### Table of shear modulus, bulk modulus and maximum zone-centre phonon frequency without LO shift for crystals of space group Pm

Below are 17 crystals of space group Pm with their shear modulus, bulk modulus and maximum zone-centre phonon frequency without LO shift. The values come from calculations with PET-OMat-S, run in UPET.

| crystal | shear modulus (GPa) | bulk modulus (GPa) | max. phonon at Γ, no LO shift (cm⁻¹) |
|---|---|---|---|
| NiAg5Sn2 | 14 | 73.9 | 158.22 |
| GaInSbN | 14 | 31.3 | 658.04 |
| CdHg5S6 | 17 | 48.7 | 268.44 |
| Mg2ZnCdSe4 | 18 | 46.9 | 297.20 |
| Ni2PdSi4Ge | 36 | 127.3 | 376.77 |
| FeMoBiP | 38 | 98.4 | 377.34 |
| Ti3NiPd4Si8 | 40 | 141.4 | 455.27 |
| Al2AsP | 43 | 73.9 | 421.34 |
| TiPdPt2Si4 | 50 | 146.9 | 382.99 |
| Ti2IrRuSi4 | 50 | 170.9 | 463.25 |
| VPt7Si5Ge3 | 55 | 154.8 | 386.08 |
| Fe2Ni3Pd3 | 55 | 166.4 | 274.10 |
| Ni4Pt3RuSi8 | 59 | 170.8 | 466.37 |
| CoPd3Si4 | 60 | 153.7 | 399.52 |
| FePd3B4 | 65 | 195.0 | 895.21 |
| Nb2AlCoS2 | 69 | 143.9 | 403.80 |
| Hf3Ti4TaSi8 | 92 | 153.2 | 424.75 |

For VPt7Si5Ge3, the bulk modulus is 154.8 GPa and the shear modulus is 55 GPa. For Hf3Ti4TaSi8, they are 153.2 GPa and 92 GPa. So the bulk modulus matches closely, but the shear modulus clearly differs. The bulk modulus and the shear modulus tend to rise together. A higher bulk modulus mostly goes with a higher shear modulus. The tendency does not hold for Ti2IrRuSi4 and Nb2AlCoS2. The bulk modulus of Ti2IrRuSi4 is higher (170.9 GPa, against 143.9 GPa for Nb2AlCoS2). Its shear modulus is lower (50 GPa, against 69 GPa). Ni4Pt3RuSi8 and Hf3Ti4TaSi8 are another exception. Ni4Pt3RuSi8 has the higher bulk modulus (170.8 GPa against 153.2 GPa), but its shear modulus is lower: 59 GPa against 92 GPa. Whether all of these crystals can be made is not settled by these calculations. Some are only on paper.